The following table gives calculated values for 9 crystals that contain molybdenum: the elastic constant C44 and formation energy, obtained with SevenNet-l3i5 in SevenNet 0.13.0. The calculations say nothing about whether all of these crystals can be made. Some of them have so far only been described on paper.

| crystal | C44 (GPa) | formation energy (eV/atom) |
|---|---|---|
| Rb4MoS4 (P-43m) | 4 | -0.99 |
| Zr3VMo2N6 (P3m1) | 78 | -0.92 |
| ZrMo2Si2 (I4/mmm) | 66 | -0.56 |
| TaMoN (P3m1) | 72 | -0.51 |
| Co2NiMoSi8 (R3m) | 58 | -0.40 |
| TaVMoC3 (P3m1) | 141 | -0.33 |
| CrW3MoN5 (P3m1) | 33 | -0.28 |
| TaAlWMo (F-43m) | 80 | -0.10 |
| Mo2GeSn (P3m1) | 31 | 0.32 |

Of the crystals in the table, Mo2GeSn has the highest formation energy (0.32 eV/atom) and Rb4MoS4 has the lowest formation energy (-0.99 eV/atom). The elastic constant C44 does not rise or fall with the formation energy in any consistent manner here.